For this report I calculated the minimum direct gap and maximum zone-centre phonon frequency without LO shift of 8 crystals of space group P4/mmm, using PBE in the unnamed plane-wave code, and the results are gathered in the table below.

```
crystal      minimum direct gap (eV)  max. phonon at Γ, no LO shift (cm⁻¹)
Ca3PbF8                          4.7                                407.09
NaSr2Ta3O10                      2.5                                907.60
Ca2TiSnO6                        2.5                                787.87
NaLaTi2O6                        2.2                                748.53
NaCa2Nb3O10                      2.1                                906.43
LaTi2CuO6                        1.4                                746.02
Mg2ZrHfO6                        1.0                                834.72
GaPb2SbO6                        0.6                                663.14
```

The maximum zone-centre phonon frequency without LO shift and the minimum direct gap do not appear to be related in any obvious way here. Of the crystals in the table, NaSr2Ta3O10 has the highest maximum zone-centre phonon frequency without LO shift (907.60 cm⁻¹) and Ca3PbF8 has the lowest maximum zone-centre phonon frequency without LO shift (407.09 cm⁻¹).